# A table of net spin moment per atom and surface energy for films that contain arsenic

The values in the following table, the net spin moment per atom and surface energy of 12 films that contain arsenic, were obtained from PBE calculations in VASP.

<table>
<tr><th>crystal</th><th>crystal structure</th><th>film</th><th>net moment per atom (μB)</th><th>surface energy (J/m²)</th></tr>
<tr><td>Mn2As(001)</td><td>P4/nmm</td><td>12.6 Å</td><td>1.752</td><td>1.179</td></tr>
<tr><td>GdCuAs2(100)</td><td>P4/nmm</td><td>3.9 Å</td><td>1.723</td><td>0.920</td></tr>
<tr><td>Fe2As(100)</td><td>P4/nmm</td><td>3.7 Å</td><td>1.611</td><td>1.114</td></tr>
<tr><td>EuCd2As2(0001)</td><td>P-3m1</td><td>7.3 Å</td><td>1.394</td><td>0.411</td></tr>
<tr><td>TiMnSbAs(11-20)</td><td>P3m1</td><td>3.7 Å</td><td>1.100</td><td>0.693</td></tr>
<tr><td>Mn2AlAs(100)</td><td>P2_1</td><td>14.1 Å</td><td>1.049</td><td>1.346</td></tr>
<tr><td>AlFe6AsN2(100)</td><td>I-42m</td><td>10.4 Å</td><td>0.754</td><td>1.715</td></tr>
<tr><td>CrCuAsBr(11-20)</td><td>R3m</td><td>3.7 Å</td><td>0.750</td><td>0.072</td></tr>
<tr><td>LiFeAs(100)</td><td>P4/nmm</td><td>5.7 Å</td><td>0.523</td><td>1.110</td></tr>
<tr><td>LiCoAs(100)</td><td>P4/nmm</td><td>5.6 Å</td><td>0.112</td><td>1.084</td></tr>
<tr><td>CoAs(010)</td><td>Pnma</td><td>7.0 Å</td><td>0.071</td><td>1.233</td></tr>
<tr><td>SrCo2As2(101)</td><td>I4/mmm</td><td>11.3 Å</td><td>0.000</td><td>0.899</td></tr>
</table>

Of the crystals in the table, Mn2As(001) has the largest net spin moment per atom, at 1.752 μB, while SrCo2As2(101) has the smallest, at 0.000 μB. Knowing the net spin moment per atom of one of these crystals tells us little about its surface energy. For AlFe6AsN2(100) and CrCuAsBr(11-20), the net spin moments per atom nearly agree at 0.754 μB and 0.750 μB, while the surface energies, 1.715 J/m² and 0.072 J/m², are clearly apart. Among the crystals, 3 contain cobalt. Their net spin moment per atom averages 0.061 μB, while that of the others averages 1.184 μB.